The values in the table are the effective electron mass and band gap of 9 crystals that contain iodine, each calculated with PBE in VASP.

```
crystal,electron mass (mₑ),band gap (eV)
Cs2LiSbIBr5 (Cm),0.19,0.716
Cs2SnPbI6 (Pmn2_1),0.58,2.191
Na3CuI4 (R-3m),0.26,1.755
CaCdAsI (Pmm2),0.23,1.077
BaSrI2O (Ima2),0.56,3.169
Na2CuAgI4 (P-42m),0.26,1.774
Na6IClO2 (P4/mmm),0.31,1.982
Cs2Pb2I3Cl3 (Pmm2),0.27,1.911
CsPbI2Br (P4/mmm),0.18,1.518
```

Where the effective electron mass was larger, the band gap was usually larger too. Not every pair followed this tendency. Cs2LiSbIBr5 had the larger effective electron mass (0.19 mₑ against 0.18 mₑ for CsPbI2Br), yet its band gap was smaller: 0.716 eV against 1.518 eV. The effective electron mass ranged from 0.18 mₑ for CsPbI2Br to 0.58 mₑ for Cs2SnPbI6.